Crystals of three elements: calculated birefringence and volume per atom

The table below lists the birefringence and volume per atom of 12 crystals of three elements. All values were calculated with PBEsol in Quantum ESPRESSO.

| crystal | birefringence, extraordinary less ordinary index | volume per atom (Å³) |
|---|---|---|
| Sc2CdS4 (spinel) | 0.000 | 21.7 |
| Mg2SeS (P4/mmm) | -0.005 | 18.8 |
| TaIrGe (half-Heusler) | 0.000 | 17.6 |
| CsZnF3 (cubic perovskite) | 0.000 | 14.8 |
| BaTiF6 (R-3m) | 0.048 | 14.2 |
| Ca3MgF8 (Pm-3m) | 0.000 | 12.5 |
| ScInN2 (R-3m) | -0.088 | 11.8 |
| HfTiO4 (P-42_1m) | 0.135 | 11.4 |
| MgZnF4 (I4_1md) | 0.022 | 11.3 |
| ScGaN2 (R-3m) | -0.062 | 10.3 |
| Li8PtO6 (R-3) | 0.047 | 8.4 |
| ZnBe3O4 (I-42m) | -0.005 | 7.9 |

For these crystals, the volume per atom and the birefringence appear to vary independently of each other. Averaged over the 3 crystals that contain scandium, the birefringence is -0.050. For the others, the mean is 0.027. The volume per atom hardly distinguishes HfTiO4 (11.4 Å³) from MgZnF4 (11.3 Å³), but the birefringence does: 0.135 against 0.022. Of all entries, HfTiO4 shows the highest birefringence, at 0.135, while ScInN2 shows the lowest birefringence, at -0.088.